Crystals that contain cobalt: maximum atomic spin moments

We ran revPBE calculations in PySCF 2.15.1 for 7 crystals that contain cobalt. The table shows the resulting maximum atomic spin moments. Before the calculations, the structures were relaxed with PBE. The column with mean atomic mass needs no calculation. The formula fixes it.

| crystal | structure | mean atomic mass (u) | max. spin moment of an atom (μB) |
|---|---|---|---|
| TiCoGe | P-62m | 59.81 | 0.3 |
| Fe2CoNi | P-6m2 | 57.33 | 2.6 |
| Ti3Co3SiGe2 | P-6 | 54.86 | 0.2 |
| Ti3Co3Si2Ge | P-6 | 49.91 | 0.2 |
| TiAlCo2 | P4/mmm | 48.18 | 0.7 |
| Al2CoCu | P4/mmm | 44.11 | 0.6 |
| FeCoB2 | Amm2 | 34.10 | 1.2 |

The maximum atomic spin moment and the mean atomic mass show no clear relation in this table. The 4 crystals that contain titanium have a mean maximum atomic spin moment of 0.3 μB. For the others, the mean is 1.5 μB.